### Calculated values of bulk modulus and volume per atom for crystals that contain oxygen

We calculate the bulk modulus and volume per atom of 9 crystals that contain oxygen with rigid-ion Morse in LAMMPS, and the table below gives the results. The column of mean atomic masses needs no calculation, since the formula fixes it.

```
crystal	structure	bulk modulus (GPa)	volume per atom (Å³)	mean atomic mass (u)
BaSrO2	P-6m2	63	18.9	64.2
BaSrGe2O6	Fm-3m	194	11.6	46.6
Ba3CaTi4O12	Im-3m	165	12.5	41.8
Zn2NiO3	Imm2	149	11.7	39.6
Zn2GeO4	I-42d	130	12.0	38.2
MgZn5O6	Cm	145	11.7	37.3
Ca2GeO4	P2_1/c	69	14.5	31.0
ScZnAlO4	Imma	193	10.7	28.8
MgO	Pm-3n	94	15.0	20.2
```

The bulk modulus ranges from 63 GPa for BaSrO2 to 194 GPa for BaSrGe2O6. As a tendency, the table pairs a higher bulk modulus with a smaller volume per atom. Ba3CaTi4O12 and MgZn5O6 go against this tendency. The bulk modulus of Ba3CaTi4O12 is higher (165 GPa against 145 GPa), yet its volume per atom is larger (12.5 Å³ against 11.7 Å³).